**Films with (11-20) faces that contain phosphorus with their calculated density of states near the Fermi level, band gap and surface energy**

Listed are 7 films with (11-20) faces that contain phosphorus and their density of states near the Fermi level, band gap and surface energy. The calculations used r2SCAN and were carried out in the unnamed plane-wave code.

| crystal | crystal structure | film | DOS within 0.2 eV of the Fermi level (states/eV per atom) | band gap (eV) | surface energy (J/m²) |
|---|---|---|---|---|---|
| Ta2AsP(11-20) | P-6m2 | 10.0 Å | 0.317 | 0.000 | 2.39 |
| Ta2BP(11-20) | R-3m | 6.7 Å | 0.469 | 0.000 | 2.58 |
| HfP(11-20) | P6_3/mmc | 7.3 Å | 0.516 | 0.000 | 1.81 |
| TiWPC(11-20) | R3m | 4.7 Å | 0.518 | 0.000 | 2.02 |
| Sc2BiP(11-20) | P6_3/mmc | 9.4 Å | 0.533 | 0.000 | 1.18 |
| SrPdP(11-20) | P6_3/mmc | 10.2 Å | 0.682 | 0.000 | 1.13 |
| MoP(11-20) | WC type | 9.6 Å | 0.825 | 0.000 | 2.60 |

The surface energy is highest for MoP(11-20), at 2.60 J/m², and lowest for SrPdP(11-20), at 1.13 J/m². Knowing the surface energy of a crystal here says little about its density of states near the Fermi level. With 2.58 J/m² and 2.60 J/m², Ta2BP(11-20) and MoP(11-20) have almost equal surface energies. Their densities of states near the Fermi level, 0.469 states/eV per atom and 0.825 states/eV per atom, are clearly apart.